Mercury-doped crystals and their computed substitution energy, change in volume per atom and density of states near the Fermi level

Here we gather the calculated substitution energy, change in volume per atom and density of states near the Fermi level of 16 mercury-doped crystals. Every value was obtained with r2SCAN using VASP.

| crystal | crystal structure | defect | substitution energy (eV) | change in volume (%) | DOS within 0.4 eV of the Fermi level (states/eV per atom) |
|---|---|---|---|---|---|
| Ag2O | CdI2 type | Hg-doped, cell of 27 atoms | -0.44 | 1.020 | 0.497 |
| BaMg2Tl | Heusler | Hg-doped, cell of 32 atoms | -0.14 | -0.808 | 0.372 |
| InSb | Cmcm | Hg-doped, cell of 24 atoms | 0.29 | 0.187 | 0.374 |
| Sr2InPd2 | C2/c | Hg-doped, cell of 30 atoms | 0.35 | -0.328 | 0.434 |
| Nb3In | Pm-3n | Hg-doped, cell of 32 atoms | 0.59 | -0.189 | 1.234 |
| Ga2Au | antifluorite | Hg-doped, cell of 24 atoms | 0.75 | 2.079 | 0.294 |
| In2Pt | antifluorite | Hg-doped, cell of 24 atoms | 0.85 | 0.155 | 0.391 |
| TiAl2 | I4_1/amd | Hg-doped, cell of 24 atoms | 0.96 | 1.398 | 0.426 |
| AgInTe2 | R-3m | Hg-doped, cell of 28 atoms | 0.99 | -0.359 | 0.448 |
| TiAl6Mo | P4/mmm | Hg-doped, cell of 32 atoms | 1.34 | 1.423 | 0.305 |
| NbAl3 | I4/mmm | Hg-doped, cell of 36 atoms | 1.43 | 1.060 | 0.209 |
| Li2GaIr | F-43m | Hg-doped, cell of 32 atoms | 1.60 | 2.357 | 0.273 |
| GaCuS2 | R-3m | Hg-doped, cell of 28 atoms | 1.69 | 2.259 | 0.354 |
| NbAlRu2 | Heusler | Hg-doped, cell of 32 atoms | 3.26 | 1.273 | 0.236 |
| GaCuSn2O6 | R3 | Hg-doped, cell of 40 atoms | 3.68 | 2.353 | 0.553 |
| AlB2 | P6/mmm | Hg-doped, cell of 24 atoms | 4.30 | 5.945 | 0.144 |

Of all the crystals in the table, Hg-doped AlB2 has the largest change in volume per atom, at 5.945 %, whereas Hg-doped BaMg2Tl has the smallest change in volume per atom, at -0.808 %. The table suggests that the change in volume per atom follows the substitution energy in the same direction, so that a higher substitution energy generally goes along with a larger change in volume per atom. Compare Hg-doped AgInTe2 with Hg-doped Ag2O: Hg-doped AgInTe2 has the higher substitution energy, 0.99 eV against -0.44 eV, while its change in volume per atom of -0.359 % is smaller than the 1.020 % of Hg-doped Ag2O. Averaged over the 5 crystals that contain indium, the change in volume per atom comes to -0.107 %. The remaining crystals give a mean of 1.851 %.